For 8 crystals that contain tantalum, the table gives the density of states near the Fermi level, density, volume per atom and formation energy as calculated with PBE in the unnamed plane-wave code.

| crystal | structure | DOS within 0.2 eV of the Fermi level (states/eV per atom) | density (g/cm³) | volume per atom (Å³) | formation energy (eV/atom) |
|---|---|---|---|---|---|
| TaNbO4 | Cmmm | 0.506 | 7.791 | 12.001 | -2.5439 |
| TaMoN | P4/nmm | 0.259 | 12.896 | 12.486 | -0.7555 |
| TaNb4P5 | R-3m | 0.705 | 7.168 | 16.390 | -0.6033 |
| TiTaRu2Si4 | P2/m | 0.522 | 7.767 | 14.519 | -0.5101 |
| ScTaFeCo | P4mm | 0.594 | 9.486 | 14.909 | -0.2533 |
| ZrHf2Ta3Sb2 | Pm | 1.087 | 12.741 | 20.112 | -0.1407 |
| Ta3W4 | R3 | 0.645 | 17.958 | 16.885 | -0.0631 |
| TiTa3 | Fm-3m | 1.750 | 13.656 | 17.957 | 0.0509 |

Crystals with a higher density of states near the Fermi level tend to have a larger volume per atom as well. The tendency does not hold for TaNbO4 and TaMoN: the density of states near the Fermi level of TaNbO4 is higher (0.506 states/eV per atom against 0.259 states/eV per atom), but its volume per atom, 12.001 Å³, is smaller than that of TaMoN, 12.486 Å³. Of the crystals listed, ZrHf2Ta3Sb2 has the largest volume per atom, at 20.112 Å³, and TaNbO4 the smallest volume per atom, at 12.001 Å³.